Each of the 8 crystals of two elements in this table has its Young's modulus, mean nearest-neighbour distance and bulk modulus from a PBEsol calculation run in the unnamed code.

```
crystal            Young's modulus (GPa)  mean nearest-neighbour distance (Å)  bulk modulus (GPa)
ThB12 (Fm-3m)                        492                                1.823                 238
ZrO2 (I4/m)                          104                                1.989                 105
Ta5Nb (P2/m)                         171                                2.831                 203
ZnO (wurtzite)                       111                                1.969                 145
Nb3Ir (Pm-3n)                        282                                2.632                 239
LiAg2 (CdI2 type)                     71                                2.760                  74
Nb3Cu2 (I4/mmm)                      168                                2.661                 177
NaIn2 (P6/mmm)                        30                                3.081                  31
```

The highest Young's modulus in the table belongs to ThB12, at 492 GPa, and the lowest Young's modulus to NaIn2, at 30 GPa. Where the bulk modulus is higher, the Young's modulus is usually higher too. One pair that goes against it is Nb3Ir and ThB12. Although Nb3Ir has the higher bulk modulus, 239 GPa compared with 238 GPa, its Young's modulus of 282 GPa is lower than the 492 GPa of ThB12. ThB12 and Nb3Ir have nearly the same bulk modulus, 238 GPa and 239 GPa, yet their Young's moduli differ clearly: 492 GPa against 282 GPa.